**Point defects in crystals that contain oxygen: gap between filled and empty levels, maximum shift of a host atom and outward shift of the neighbours**

This data set contains 8 point defects in crystals that contain oxygen. For each, SIESTA with PBEsol+D3 provides the calculated gap between filled and empty levels, maximum shift of a host atom and outward shift of the neighbours.

| crystal | crystal structure | defect | gap between filled and empty levels (eV) | max. shift of a host atom (Å) | mean outward shift of neighbours (Å) |
|---|---|---|---|---|---|
| NaHO | Pbcm | O vacancy, cell of 23 atoms | 3.997 | 1.1 | -1.081 |
| Al4SiO8 | C2/m | O vacancy (next to 4 Al), cell of 25 atoms | 3.525 | 0.3 | -0.068 |
| Cs2HgO2 | I4/mmm | O vacancy, −2% biaxial strain in the (001) plane, cell of 24 atoms | 1.586 | 0.2 | -0.173 |
| Al2CuAuO4 | P-6m2 | O vacancy (next to 3 Al and 1 Cu), cell of 31 atoms | 1.341 | 0.4 | -0.118 |
| In2O3 | R3m | O vacancy (site 2 of 3), cell of 34 atoms | 0.770 | 0.8 | -0.057 |
| CdO | rock salt | O vacancy, cell of 31 atoms | 0.352 | 0.0 | -0.028 |
| SrSb2O6 | P-31m | Sb vacancy, cell of 26 atoms | 0.245 | 0.3 | 0.116 |
| MgZnO2 | P4/mmm | Zn vacancy, +3% biaxial strain in the (001) plane, cell of 31 atoms | 0.000 | 0.2 | 0.166 |

At 3.997 eV, the gap between filled and empty levels of the O vacancy in NaHO is the largest in the table. The Zn vacancy in MgZnO2 sits at the other end with 0.000 eV. In most cases, a crystal whose outward shift of the neighbours is larger has a smaller gap between filled and empty levels. Compare the O vacancy in Al4SiO8 with the O vacancy in Cs2HgO2: the O vacancy in Al4SiO8 has a larger outward shift of the neighbours (-0.068 Å against -0.173 Å), and still its gap between filled and empty levels is larger (3.525 eV against 1.586 eV).